Transverse speed of sound, shear modulus, elastic constant C12 and elastic constant C13 of crystals that contain beryllium

This table summarizes calculated values of transverse speed of sound, shear modulus, elastic constant C12 and elastic constant C13 for 8 crystals that contain beryllium. Each value comes from PET-OMat-S, as implemented in UPET 0.3.1.

| crystal | transverse speed of sound (km/s) | shear modulus (GPa) | C12 (GPa) | C13 (GPa) |
|---|---|---|---|---|
| BeSO4 (I-4) | 4.027 | 38.3 | -21.41 | 26 |
| LiBeSb (P4/nmm) | 2.074 | 18.3 | 15.72 | 19 |
| BeAg2SnSe4 (I-4) | 1.790 | 17.4 | 43.78 | 42 |
| Zn2BeSeS2 (P3m1) | 2.931 | 34.8 | 44.44 | 38 |
| BeSiAs2 (I-42d) | 3.709 | 55.1 | 49.80 | 50 |
| BeHg3O4 (I-42m) | 1.363 | 17.8 | 92.80 | 90 |
| ZnBeGe2N4 (I-4) | 4.587 | 114.4 | 116.40 | 126 |
| Be2AlGaIr4 (R-3m) | 2.763 | 111.2 | 160.18 | 170 |

Crystals with a higher elastic constant C13 tend to have a higher elastic constant C12 as well. Among the departures from this tendency is BeSO4. Its elastic constant C13 of 26 GPa exceeds the 19 GPa of LiBeSb, whereas its elastic constant C12 (-21.41 GPa) is lower than the 15.72 GPa found for LiBeSb. Among these crystals, Be2AlGaIr4 has the highest elastic constant C12, at 160.18 GPa, while BeSO4 has the lowest, at -21.41 GPa.